Calculated elastic constant C44 and degree of spin polarisation near the Fermi level for crystals that contain antimony

Listed below are the elastic constant C44 and degree of spin polarisation near the Fermi level of 7 crystals that contain antimony, as calculated with PBEsol in the unnamed plane-wave code.

```
crystal                C44 (GPa)  degree of spin polarisation (%)
MnPtSb (half-Heusler)      41.92                            83.96
FeNiSb (half-Heusler)      34.70                            78.96
MnPdSb (half-Heusler)      36.04                            61.78
Gd4BiSbN4 (P4/mmm)         14.58                            34.88
LaCrSbO (P4/nmm)           46.90                            30.60
Gd4BiSbO4 (P4/mmm)         26.13                             8.56
V2AgSb3 (P-4m2)            53.02                             5.26
```

MnPtSb has the highest degree of spin polarisation near the Fermi level of all entries (83.96 %), while V2AgSb3 has the lowest (5.26 %). The elastic constant C44 does not follow the degree of spin polarisation near the Fermi level in any clear way in this set.